Computed maximum gap near the Fermi level, distance to the site's neighbours and change in volume per atom for a set of point defects in crystals that contain aluminium

Calculated values of the maximum gap near the Fermi level, distance to the site's neighbours and change in volume per atom are presented for 6 point defects in crystals that contain aluminium. The calculations were carried out with Quantum ESPRESSO 7.5 at the PBE+D3(BJ) level.

```
crystal    crystal structure                                           defect  max. gap near the Fermi level (eV)  mean distance to neighbours (Å)  change in volume (%)
AlGa3Sb4               P-43m                                           25% Ge                               0.364                           2.4741                  -5.0
Al4TeSeS2               P3m1                                           25% Zn                               0.233                           2.3344                  -1.3
Al2SeS                 P-6m2                       As-doped, cell of 32 atoms                               0.824                           2.4091                  -0.7
Al2AsP                 P-4m2                                            25% S                               1.133                           2.4334                  -0.6
AlBPN                  P-6m2                        C-doped, cell of 48 atoms                               0.370                           1.9273                   0.1
AlN                 wurtzite  25% C, −0.5% biaxial strain in the (0001) plane                               2.243                           1.9943                   4.2
```

AlN with 25% C shows the largest maximum gap near the Fermi level of the set (2.243 eV). At the other end lies Al4TeSeS2 with 25% Zn, with 0.233 eV. In broad terms, the change in volume per atom tends to be larger where the maximum gap near the Fermi level is larger. One exception is AlGa3Sb4 with 25% Ge relative to Al4TeSeS2 with 25% Zn. The maximum gap near the Fermi level is 0.364 eV for AlGa3Sb4 with 25% Ge and 0.233 eV for Al4TeSeS2 with 25% Zn, but the change in volume per atom of AlGa3Sb4 with 25% Ge, -5.0 %, is smaller than the -1.3 % of Al4TeSeS2 with 25% Zn. Despite an almost identical maximum gap near the Fermi level, at 0.364 eV for AlGa3Sb4 with 25% Ge and 0.370 eV for C-doped AlBPN, the two crystals differ markedly in change in volume per atom: -5.0 % against 0.1 %.